Using CP2K with PBE+D4, density and effective electron mass were calculated for 10 crystals that contain rubidium. The table gives the results.

| crystal | structure | density (g/cm³) | electron mass (mₑ) |
|---|---|---|---|
| Cs2Rb2BrCl3 | P4mm | 3.67 | 0.35 |
| RbNa3Br4 | Pm-3m | 3.08 | 0.35 |
| Rb3NaBr4 | Pm-3m | 3.16 | 0.40 |
| RbH | rock salt | 2.73 | 0.48 |
| RbF | rock salt | 3.70 | 0.48 |
| CsRbH2 | P4/mmm | 3.12 | 0.48 |
| RbKMg2F6 | Fm-3m | 3.45 | 0.49 |
| RbAgO | I4/mmm | 4.64 | 0.56 |
| Rb4SrMgZn2F12 | I4/mmm | 4.18 | 0.57 |
| Rb2CaH2Cl2 | P4/mmm | 2.25 | 0.90 |

The effective electron mass and the density do not follow each other in any clear way here.

Not all of these crystals are known to be makeable. The calculations do not tell, and some exist only on paper.